## Crystals of space group F-43m that contain oxygen, calculated band gap and lattice parameter a

Quantum ESPRESSO 7.5 calculations with PBE give the band gap and lattice parameter a listed here for 7 crystals of space group F-43m that contain oxygen.

| crystal | band gap (eV) | a (Å) |
|---|---|---|
| SrNbCrPbO6 | 0.7 | 7.96 |
| KNaTaNbO6 | 1.9 | 8.00 |
| SrCaFePbO6 | 0.0 | 8.09 |
| MgCr4O8 | 0.0 | 8.34 |
| ZnCuRh4O8 | 0.0 | 8.62 |
| LiTi4TlO8 | 0.0 | 8.84 |
| NaLiZr4O8 | 0.0 | 9.18 |

NaLiZr4O8 has the largest lattice parameter a in the table, 9.18 Å, and SrNbCrPbO6 the smallest, 7.96 Å. A smaller lattice parameter a is mostly found in crystals whose band gap is larger. KNaTaNbO6 does not fit this trend. Its band gap is larger than that of SrNbCrPbO6 (1.9 eV against 0.7 eV), yet its lattice parameter a is larger (8.00 Å against 7.96 Å). Band gaps from PBE are usually smaller than measured ones.